**Calculated electron affinity, minimum direct gap and ionisation energy for films with (100) faces**

Here are 9 films with (100) faces. The columns show electron affinity, minimum direct gap and ionisation energy. These are calculated values. The method is r2SCAN+rVV10, and the program is VASP 6.6.1. A separate method was used for the structures. They were relaxed with PBEsol first.

```
crystal         crystal structure                     film  electron affinity (eV)  minimum direct gap (eV)  ionisation energy (eV)
Mg4CdS5(100)                I-4m2                    4.0 Å                    3.11                     3.37                    6.48
SiO2(100)                  rutile                   10.5 Å                    3.64                     5.46                    9.10
Pb4TeSe2S(100)             I4/mmm                   15.4 Å                    3.80                     0.54                    4.34
GeTe(100)                       –  12 Å, Ge at the surface                    3.85                     0.42                    4.23
MgHg4Te5(100)               I-4m2                    9.2 Å                    4.19                     1.05                    5.24
In2TeS(100)                Pmn2_1                    4.2 Å                    4.29                     1.43                    5.51
Al5As3P2(100)               I-4m2                    7.9 Å                    4.33                     1.94                    5.77
SnSiO4(100)               P-42_1m                    4.5 Å                    5.14                     3.26                    8.40
SnO2(100)                  rutile                   11.9 Å                    6.46                     2.07                    8.48
```

SiO2(100) has the largest minimum direct gap in the table, at 5.46 eV. GeTe(100) has the smallest, at 0.42 eV. The ionisation energy and the minimum direct gap tend to rise together. A higher ionisation energy usually comes with a larger minimum direct gap. Some crystals may not follow. An exception is SnO2(100) compared with Mg4CdS5(100). Its ionisation energy is higher: 8.48 eV versus 6.48 eV. Its minimum direct gap is smaller: 2.07 eV versus 3.37 eV.